The formation energy, volume per atom and density of 17 crystals of space group P3m1 that contain indium were calculated with PBE in GPAW 26.7.0 and are gathered in the table that follows. No calculation lies behind the mean atomic mass, which is determined by the composition given in the formula.

```
crystal      formation energy (eV/atom)  volume per atom (Å³)  mean atomic mass (u)  density (g/cm³)
GaInBi2                          0.0212                36.542                   151             6.84
AlInBi2                          0.0478                36.396                   140             6.38
GaInBiAs                        -0.0287                31.462                   117             6.18
AlInBiAs                        -0.0596                30.988                   106             5.70
Ga2In2SbAs3                     -0.1921                28.249                    89             5.26
Al2InSbAs2                      -0.2931                27.539                    73             4.43
AlIn2SbP2                       -0.2269                27.282                    73             4.47
YScIn                           -0.3838                25.792                    83             5.34
GaInAsP                         -0.2949                25.162                    73             4.79
ScZr3GaIn                       -0.3254                21.405                    84             6.51
In3CuAg2Au9                     -0.0339                20.904                   160            12.69
ZnInNiAs                        -0.1179                18.042                    78             7.22
In2Cu9Au                         0.1788                14.820                    83             9.32
Sc3GaIn2N6                      -0.8465                14.502                    43             4.95
InCo2Cu                          0.3587                14.277                    74             8.61
Al5InN6                         -1.0367                11.515                    28             4.01
InBN2                            0.2147                10.673                    38             5.98
```

The highest density in the set belongs to In3CuAg2Au9 (12.69 g/cm³), and the lowest belongs to Al5InN6 (4.01 g/cm³). Crystals with a higher density tend to have a higher formation energy as well, though the trend is not strict. Compare In3CuAg2Au9 with InBN2. The former has the higher density, 12.69 g/cm³ against 5.98 g/cm³, but its formation energy is lower, -0.0339 eV/atom against 0.2147 eV/atom. The 3 crystals that contain copper have a mean density of 10.21 g/cm³, while the remaining ones average 5.58 g/cm³.